# Band gap and effective hole mass for a set of crystals of space group I4/mmm

The table lists band gap and effective hole mass for 10 crystals of space group I4/mmm, calculated with GLLB-SC in GPAW 26.7.0. Structures used here come from an earlier relaxation with r2SCAN.

<table>
<tr><th>crystal</th><th>band gap (eV)</th><th>hole mass (mₑ)</th></tr>
<tr><td>CaO2</td><td>5.373</td><td>2.66</td></tr>
<tr><td>Sr2TiO4</td><td>4.099</td><td>1.78</td></tr>
<tr><td>Al2GaN3</td><td>4.497</td><td>0.83</td></tr>
<tr><td>SrSe2</td><td>1.649</td><td>0.84</td></tr>
<tr><td>BaO2</td><td>5.508</td><td>3.77</td></tr>
<tr><td>Bi2Cl5F</td><td>2.679</td><td>0.17</td></tr>
<tr><td>Sc2GaN3</td><td>1.940</td><td>0.43</td></tr>
<tr><td>SrS2</td><td>3.096</td><td>1.07</td></tr>
<tr><td>Sr2SnO4</td><td>5.521</td><td>1.75</td></tr>
<tr><td>Sr2ZrO4</td><td>6.229</td><td>1.99</td></tr>
</table>

- BaO2 has the largest effective hole mass, at 3.77 mₑ. Bi2Cl5F has the smallest, at 0.17 mₑ.
- Where the band gap is larger, the effective hole mass is usually larger too.
- Al2GaN3 and SrS2 do not follow this tendency. Al2GaN3 has the larger band gap (4.497 eV against 3.096 eV), but its effective hole mass is smaller (0.83 mₑ against 1.07 mₑ).
- Mean effective hole mass: 2.39 mₑ for the 5 crystals that contain oxygen, 0.67 mₑ for the remaining ones.
- Similar band gap does not imply similar effective hole mass: BaO2 (5.508 eV, 3.77 mₑ) and Sr2SnO4 (5.521 eV, 1.75 mₑ) are an example.